The following table reports calculated defect formation energy, maximum shift of a host atom and outward shift of the neighbours for 12 oxygen vacancies in crystals that contain oxygen, obtained with PBEsol in the unnamed plane-wave code.

| crystal | crystal structure | defect | defect formation energy (eV) | max. shift of a host atom (Å) | mean outward shift of neighbours (Å) |
|---|---|---|---|---|---|
| Si3GeO8 | Cmmm | O vacancy (site 3 of 3), cell of 23 atoms | 4.86 | 0.671 | -0.172 |
| NbVO4 | P2_1 | O vacancy (site 3 of 4), cell of 35 atoms | 5.08 | 0.337 | 0.231 |
| Ba3Sr2Ta2Nb2O15 | P3m1 | O vacancy (site 1 of 5), cell of 23 atoms | 5.84 | 0.268 | 0.227 |
| Lu2Si2O7 | P4_12_12 | O vacancy (site 2 of 4), cell of 43 atoms | 6.13 | 0.238 | -0.225 |
| BaRuO3 | P6_3/mmc | O vacancy (site 2 of 2), cell of 39 atoms | 4.09 | 0.198 | -0.072 |
| BaSrTi2O6 | R3m | O vacancy (5-fold site), cell of 39 atoms | 5.30 | 0.172 | 0.104 |
| Al3GaO6 | Cm | O vacancy (site 2 of 6), cell of 29 atoms | 5.88 | 0.171 | -0.132 |
| Li2NiO2 | Immm | O vacancy, cell of 44 atoms | 3.85 | 0.158 | 0.033 |
| Li2V2MnFeO8 | C2/m | O vacancy (next to 1 Fe, 1 Li and 1 V), cell of 41 atoms | 5.29 | 0.135 | 0.018 |
| Zn2Cd3O5 | R-3m | O vacancy (site 2 of 3), cell of 29 atoms | 3.20 | 0.122 | -0.006 |
| MgSb2O6 | P4_2/mnm | O vacancy (site 2 of 2), cell of 35 atoms | 3.73 | 0.090 | -0.013 |
| Cd2SnO4 | Pbam | O vacancy (5-fold site), cell of 27 atoms | 3.37 | 0.083 | -0.041 |

Values of the outward shift of the neighbours span the interval between -0.225 Å, found for the O vacancy in Lu2Si2O7, and 0.231 Å, found for the O vacancy in NbVO4. The outward shift of the neighbours and the defect formation energy vary largely independently of one another in the present data.

All defects considered are neutral, with energies given for atoms exchanged with the pure elements.